The table lists change in volume per atom and distance to the site's neighbours for 16 point defects in crystals that contain hydrogen, calculated with MACE-MPA-0 in MACE.

```
crystal       crystal structure                                                                defect  change in volume (%)  mean distance to neighbours (Å)
TiH2                   fluorite                                            Bi-doped, cell of 24 atoms                  7.64                           2.4921
LiHS                     Pmc2_1                                            Sb-doped, cell of 24 atoms                  5.21                           1.7546
LaNdH6                     R-3m                                            Ba-doped, cell of 32 atoms                  3.89                           2.5571
K9Te3H2F                  P-3m1                                            Cl-doped, cell of 30 atoms                  3.32                           3.6491
RbNaH2O2                     Pm                                            Cs-doped, cell of 36 atoms                  3.30                           3.3134
ScHF2                    P4/mmm                                                               6.25% O                  1.81                           1.8978
LiH3C3N3ClO3                R3m                                            Br-doped, cell of 56 atoms                  1.73                           2.2071
AlH3                       R-3c  Sn-doped, −1.6% biaxial strain in the (0001) plane, cell of 64 atoms                  1.16                           1.8632
Ba2CoH6O6                P2_1/c                                            Cr-doped, cell of 60 atoms                  0.66                           2.0680
LaHO                     P4/nmm                                                               6.25% N                  0.21                           2.3782
AlH6ClO4                   C2/c                                            Se-doped, cell of 48 atoms                 −0.46                           2.3371
RbH                   rock salt                                             K-doped, cell of 54 atoms                 −0.64                           2.9002
BaScGeH                   P-6m2                                            Sr-doped, cell of 32 atoms                 −1.56                           2.6365
MgAs2H4O8                   P-1                                             P-doped, cell of 30 atoms                 −2.03                           1.5533
YHSe                      P-6m2                                             N-doped, cell of 24 atoms                 −4.05                           2.8603
BaH2                       Pnma                                             Y-doped, cell of 24 atoms                 −4.84                           2.3437
```

The largest distance to the site's neighbours in the table belongs to Cl-doped K9Te3H2F, at 3.6491 Å. At the other end is P-doped MgAs2H4O8, with 1.5533 Å. Sorting the crystals by distance to the site's neighbours leaves the changes in volume per atom without a clear trend. Compare LaHO with 6.25% N and Y-doped BaH2. Their distances to the site's neighbours are nearly equal (2.3782 Å against 2.3437 Å), yet the change in volume per atom of LaHO with 6.25% N is 0.21 % and that of Y-doped BaH2 is −4.84 %.